Calculated values for crystals of space group R32, volume per atom and formation energy

This memo covers 14 crystals of space group R32. Their volume per atom and formation energy come from PBEsol calculations run in VASP 6.6.1 and are given in the table that follows. The mean atomic mass is listed for reference only. It is taken from the formula and was not calculated.

\begin{tabular}{lrrr}
\hline
crystal & volume per atom (Å³) & formation energy (eV/atom) & mean atomic mass (u) \\
\hline
LaFe3B4O12 & 10.22 & -2.15 & 27 \\
MgGeO3 & 9.69 & -2.21 & 29 \\
ScAl2InO6 & 10.33 & -2.81 & 31 \\
LiBiO3 & 11.87 & -1.29 & 53 \\
AlAg3O3 & 14.21 & -0.76 & 57 \\
Lu2YScO6 & 13.21 & -3.53 & 58 \\
LiAgOs2O6 & 10.55 & -0.99 & 59 \\
PtRh5B6 & 10.10 & -0.36 & 65 \\
Y2Mg & 28.21 & 0.04 & 67 \\
TaNb2N3 & 10.65 & -1.37 & 68 \\
SnPbO3 & 14.86 & -1.40 & 75 \\
HfHgO3 & 14.81 & -2.21 & 85 \\
Zr3Ta2Al & 19.46 & 0.04 & 110 \\
BaSr2Pt3Sb3 & 27.13 & -0.92 & 140 \\
\hline
\end{tabular}

Sorting by volume per atom and by mean atomic mass gives broadly similar orders, since crystals with a larger volume per atom tend to have a higher mean atomic mass. When LiBiO3 and PtRh5B6 are compared, the tendency is reversed: LiBiO3 has the larger volume per atom, 11.87 Å³ against 10.10 Å³, yet its mean atomic mass is lower, 53 u against 65 u. The mean volume per atom is 12.19 Å³ among the 9 crystals that contain oxygen and 19.11 Å³ among those that do not. Of the crystals listed, Y2Mg has the largest volume per atom (28.21 Å³) and MgGeO3 has the smallest volume per atom (9.69 Å³).